SevenNet calculations with SevenNet-0+D3(BJ) gave the density and lattice parameter c of the 6 crystals with the rutile structure in the table.

| crystal | density (g/cm³) | c (Å) |
|---|---|---|
| CaBr2 | 3.33 | 4.3305 |
| SiO2 | 4.20 | 2.6856 |
| TiO2 | 4.21 | 2.9613 |
| ZrO2 | 5.19 | 3.2774 |
| GeO2 | 6.05 | 2.9022 |
| SnO2 | 6.73 | 3.2331 |

Here the density gives no clear indication of the lattice parameter c. In the series SiO2 4.20 g/cm³, GeO2 6.05 g/cm³, SnO2 6.73 g/cm³, where one element moves down its group, the density rises at each step. The density ranges from 3.33 g/cm³ for CaBr2 to 6.73 g/cm³ for SnO2.